Calculated refractive index, elastic constant C44, birefringence and static permittivity of crystals that contain potassium

For 9 crystals that contain potassium, the refractive index, elastic constant C44, birefringence and static permittivity given below were calculated with r2SCAN using the unnamed code.

```
crystal      structure  long-wavelength refractive index  C44 (GPa)  birefringence, extraordinary less ordinary index  static relative permittivity
KCl          rock salt                               1.5          6                                              0.00                             5
K2TaSbO6         Fm-3m                               2.0        111                                              0.00                            19
Rb2KTaNb2O9       P3m1                               2.2         26                                             −0.09                            31
KNbO3              R3m                               2.2         34                                             −0.10                            33
Rb2KTa2NbO9       P3m1                               2.2         29                                             −0.06                            44
K2Na3Cl5        I4/mmm                               1.5          9                                             −0.01                             8
ThK2F6           P-62m                               1.5         18                                              0.04                             8
KClO3              R3m                               1.5         15                                             −0.12                             5
Rb2KTa3O9         P3m1                               2.2         35                                             −0.03                            80
```

Among the crystals listed, K2TaSbO6 has the highest elastic constant C44, at 111 GPa, and KCl the lowest elastic constant C44, at 6 GPa. Crystals with a higher elastic constant C44 generally have a higher static permittivity as well. K2TaSbO6 has a higher elastic constant C44 than Rb2KTa2NbO9 (111 GPa against 29 GPa), yet its static permittivity is lower, at 19 against 44. A mean elastic constant C44 of 50 GPa applies to the 4 crystals that contain tantalum, while the rest average 16 GPa.